## Crystals with the rock-salt structure: bulk modulus, Young's modulus, lattice parameter a and density

Calculated values (PBE+D3(BJ), VASP 6.6.1) of the bulk modulus, Young's modulus, lattice parameter a and density are tabulated for 9 crystals with the rock-salt structure.

```
crystal  bulk modulus (GPa)  Young's modulus (GPa)  a (Å)  density (g/cm³)
ZnO                  176.00                    181   4.30            6.788
InN                  170.75                    258   4.67            8.402
CdO                  135.76                    129   4.74            7.997
ZnSe                  80.34                    102   5.29            6.463
CdS                   81.24                     98   5.43            6.001
CdSe                  69.27                     81   5.66            7.009
InSe                  56.48                     40   5.84            6.461
MgTe                  52.42                     87   5.87            4.979
LaAs                  70.28                    106   6.12            6.192
```

The lattice parameter a of LaAs, 6.12 Å, is the largest lattice parameter a in the table. At the other end stands ZnO with 4.30 Å. Where the bulk modulus is higher, the lattice parameter a is mostly smaller. LaAs and InSe run against this. LaAs has the higher bulk modulus (70.28 GPa against 56.48 GPa), but its lattice parameter a, 6.12 Å, is larger than the 5.84 Å of InSe. In the series CdO 4.74 Å, CdS 5.43 Å, CdSe 5.66 Å, one element is replaced by the next one down its group, and the lattice parameter a rises at each step.